This table lists the formation energy and mean nearest-neighbour distance of 10 crystals of three elements. All values were calculated with PBE in the unnamed plane-wave code.

| crystal | structure | formation energy (eV/atom) | mean nearest-neighbour distance (Å) |
|---|---|---|---|
| Fe2Co2Ni | R3m | 0.04 | 2.49 |
| TaSi5C6 | Pm | -0.07 | 1.91 |
| GaInN2 | Pna2_1 | -0.15 | 2.02 |
| VRuN | I-4m2 | -0.31 | 2.00 |
| MnZn2Te3 | Imm2 | -0.35 | 2.68 |
| ZrW2N3 | I4/mmm | -0.39 | 2.15 |
| GaCuSe2 | I-42d | -0.48 | 2.44 |
| Al2PN | R3m | -0.65 | 2.04 |
| TiP2O7 | P2_1 | -2.46 | 1.58 |
| HfSnO4 | P2/c | -2.50 | 2.07 |

- MnZn2Te3 has the largest mean nearest-neighbour distance in the table, at 2.68 Å. TiP2O7 has the smallest mean nearest-neighbour distance, at 1.58 Å.
- Knowing the mean nearest-neighbour distance of a crystal in this table does not tell you much about its formation energy.
- Here is a pair with almost the same mean nearest-neighbour distance: Al2PN at 2.04 Å, HfSnO4 at 2.07 Å. The formation energy tells them apart. It is -0.65 eV/atom for Al2PN and -2.50 eV/atom for HfSnO4.